**Calculated density of states near the Fermi level, work function and mean nearest-neighbour distance of films with (100) faces that contain silicon**

In what follows, 14 films with (100) faces that contain silicon are compared by their density of states near the Fermi level, work function and mean nearest-neighbour distance, all calculated with PBEsol in the unnamed code.

```
crystal          crystal structure                     film  DOS within 0.2 eV of the Fermi level (states/eV per atom)  work function (eV)  mean nearest-neighbour distance (Å)
BaSi(100)                     Cmcm                    7.4 Å                                                      0.849                3.04                                2.865
LaCoSi(100)                      –   8 Å, Si at the surface                                                      0.570                3.06                                2.437
Hf2Si(100)                       –  10 Å, Hf at the surface                                                      0.703                3.09                                2.678
La2Co2SiSn(100)                  –   8 Å, Sn at the surface                                                      0.629                3.20                                2.484
LaRhSi3(100)                  I4mm                   10.6 Å                                                      0.368                3.93                                2.500
TiSi(100)                     Cmmm                    9.0 Å                                                      0.767                3.93                                2.616
ThRhSi3(100)                  I4mm                    6.4 Å                                                      0.564                3.96                                2.489
ZrTi2TaSi4(100)                  –  10 Å, Ta at the surface                                                      0.496                4.14                                2.549
YNiCuSi2(100)                    –   8 Å, Ni at the surface                                                      0.681                4.26                                2.407
W2MoSi6(100)                  C2/m                   11.7 Å                                                      0.438                4.46                                2.548
WMoSi4(100)                   C2/m                   11.7 Å                                                      0.412                4.49                                2.546
VReSi4(100)                   C2/m                   15.3 Å                                                      0.428                4.49                                2.511
NiSi(100)                     Pmmn                   13.3 Å                                                      0.311                4.85                                2.304
PdSi(100)                     Pnma                   11.1 Å                                                      0.363                4.88                                2.406
```

As a rule, the density of states near the Fermi level tends to be lower where the work function is larger. An exception appears with TiSi(100) and LaCoSi(100). Although TiSi(100) has the larger work function (3.93 eV against 3.06 eV), its density of states near the Fermi level of 0.767 states/eV per atom is higher than the 0.570 states/eV per atom of LaCoSi(100). For BaSi(100) and LaCoSi(100), the work function is close (3.04 eV and 3.06 eV), whereas the density of states near the Fermi level is not (0.849 states/eV per atom and 0.570 states/eV per atom). Across the table, the density of states near the Fermi level is highest for BaSi(100) (0.849 states/eV per atom) and lowest for NiSi(100) (0.311 states/eV per atom).